This table holds calculated densities of states near the Fermi level for 14 crystals that contain germanium. The method was r2SCAN, and the program was VASP 6.6.1. Geometry relaxation was done separately, using PBE. Mean atomic mass comes from the formula, not from the calculations.

| crystal | mean atomic mass (u) | DOS within 0.2 eV of the Fermi level (states/eV per atom) |
|---|---|---|
| Si3GeC2 (Imm2) | 30 | 0.13 |
| AgGeF6 (P-1) | 37 | 0.62 |
| TiTaSi2Ge2 (C2) | 72 | 0.28 |
| Pt4SiGe (P-6m2) | 147 | 0.42 |
| CoAgGe2 (Pmn2_1) | 78 | 0.51 |
| Pt2SiGe (P4/mmm) | 123 | 0.46 |
| PdMoGe (P-62m) | 92 | 0.80 |
| LaFe2Ge2 (I4/mmm) | 79 | 0.76 |
| Ge3Sn2C3 (P3m1) | 61 | 0.17 |
| Pd2Pt2Si3Ge (Pm) | 95 | 0.27 |
| Mn3GaFe3Ge (P4mm) | 59 | 0.65 |
| NaAlGe (P4/nmm) | 41 | 0.10 |
| GePbAsN (P3m1) | 92 | 0.31 |
| Ge7Pb (P3m1) | 89 | 0.12 |

The density of states near the Fermi level is highest for PdMoGe and lowest for NaAlGe. The two values are 0.80 states/eV per atom and 0.10 states/eV per atom. Sorting by mean atomic mass does not sort the density of states near the Fermi level in any clear way.